Calculated bulk modulus, shear modulus and band gap of crystals that contain arsenic

All values in the table were calculated with PBE using VASP. They cover the bulk modulus, shear modulus and band gap of 14 crystals that contain arsenic.

\begin{tabular}{lrrrr}
\hline
crystal & structure & bulk modulus (GPa) & shear modulus (GPa) & band gap (eV) \\
\hline
K2NaAlAs2 & Ibam & 21.8 & 14 & 1.02 \\
NaMgAs & P6\_3/mmc & 26.5 & 17 & 0.43 \\
Sb3As5 & R3m & 37.8 & 24 & 0.00 \\
In3SbAsP & Cm & 46.8 & 25 & 0.00 \\
Al4Sb3As & P-4m2 & 53.1 & 31 & 0.87 \\
In5AsP4 & I-4m2 & 57.0 & 30 & 0.21 \\
Al3GaIn2As6 & P3m1 & 58.8 & 33 & 0.23 \\
Li2PbAsN & P4/mmm & 60.3 & 29 & 0.00 \\
Al3As2P & Cm & 72.2 & 42 & 1.46 \\
AlBSbAs & Pmm2 & 74.7 & 48 & 0.00 \\
Al3AsP2 & Imm2 & 77.4 & 45 & 1.49 \\
Nb2AsPO10 & P-4m2 & 79.6 & 46 & 3.23 \\
Ta2AsP & P-6m2 & 186.9 & 116 & 0.00 \\
Ta2AsP & Imm2 & 189.9 & 106 & 0.00 \\
\hline
\end{tabular}

Shear modulus and band gap show no consistent trend with respect to each other here.